# Worked example: mean nearest-neighbour distance, elastic constant C13 and elastic constant C44 of crystals that contain arsenic

For this exercise we calculated the mean nearest-neighbour distance, elastic constant C13 and elastic constant C44 of 6 crystals that contain arsenic with PBEsol, using Quantum ESPRESSO, and collected the results in the table.

```
crystal	mean nearest-neighbour distance (Å)	C13 (GPa)	C44 (GPa)
NiAs (NiAs type)	2.4231	116	64.8
AlB2As3 (I-4m2)	2.1639	66	83.7
GaAlAs2 (I-42d)	2.4554	52	52.9
Al4SbAs2P (R3m)	2.4516	37	32.4
SrZn2As2 (P-3m1)	2.6363	33	23.4
AlGaSbAs (R3m)	2.5071	32	29.9
```

No crystal in the table exceeds SrZn2As2 in mean nearest-neighbour distance (2.6363 Å), and none falls below AlB2As3 (2.1639 Å). In most cases, the crystal with the higher elastic constant C44 has the smaller mean nearest-neighbour distance. Compare GaAlAs2 with Al4SbAs2P. Although GaAlAs2 has the higher elastic constant C44 of the two (52.9 GPa against 32.4 GPa), its mean nearest-neighbour distance of 2.4554 Å is larger than the 2.4516 Å of Al4SbAs2P.